Below are the longitudinal speed of sound, minimum optical phonon frequency and Young's modulus of 9 crystals of space group Cm. All values were calculated at the PET-OMat-S level with UPET 0.3.1.

```
crystal      longitudinal speed of sound (km/s)  min. optical phonon at Γ (cm⁻¹)  Young's modulus (GPa)
Mg3HgSe2S2                                 4.19                             31.2                     44
YInN2                                      6.13                             92.6                    210
Al4As2PN                                   6.73                             75.6                    123
AlGa2SbAs2                                 4.66                             64.2                     87
FeCo2NiB2                                  7.06                            125.8                    287
AlInTlAs3                                  3.88                             40.7                     67
Al6SbAs5                                   5.57                             53.6                     95
TaNb2Al7Ni2                                6.26                             99.0                    198
Ge2PbTe2Se                                 2.81                             30.7                     39
```

On the whole, the Young's modulus follows the minimum optical phonon frequency: where the minimum optical phonon frequency is higher, the Young's modulus is usually higher too. Compare AlGa2SbAs2 with Al6SbAs5. The minimum optical phonon frequency is 64.2 cm⁻¹ for AlGa2SbAs2 and 53.6 cm⁻¹ for Al6SbAs5, so it is higher for AlGa2SbAs2, yet the Young's modulus of AlGa2SbAs2, 87 GPa, is lower than the 95 GPa of Al6SbAs5. Calculations of this kind do not establish whether all of these crystals can actually be made, and some of them exist only on paper.